## Density and volume per atom across a set of crystals of space group R3 that contain oxygen

The table below lists the density and volume per atom of 12 crystals of space group R3 that contain oxygen, which I calculated with PET-OMat-S in UPET. The mean atomic mass was derived from the formula rather than from the runs.

```
crystal	density (g/cm³)	volume per atom (Å³)	mean atomic mass (u)
LuFeBi2O6	8.8	14.08	74.48
MnBiO3	8.0	12.90	62.38
Cd2WGeO6	6.8	14.17	57.73
AlIn3O6	6.5	11.97	46.74
Al2FeBiO6	6.5	10.56	41.48
Li2TaSbO6	6.4	10.74	41.26
ScFe2RuO6	5.3	11.02	35.37
ZrTi2MnO6	4.9	11.52	33.79
Li2NbSbO6	5.0	10.84	32.45
VCr2AlO6	4.6	10.03	27.79
Al2CoNiO6	4.9	9.06	26.76
YAl3O6	4.5	9.89	26.58
```

The smallest volume per atom belonged to Al2CoNiO6 (9.06 Å³) and the largest volume per atom to Cd2WGeO6 (14.17 Å³). There was a general tendency for a larger volume per atom to go with a higher mean atomic mass. ZrTi2MnO6 and Al2FeBiO6 did not fit this. The volume per atom of ZrTi2MnO6 was larger (11.52 Å³ against 10.56 Å³), but its mean atomic mass was lower, 33.79 u against 41.48 u. The 5 crystals that contain aluminium had a mean volume per atom of 10.30 Å³, against 12.18 Å³ for the rest.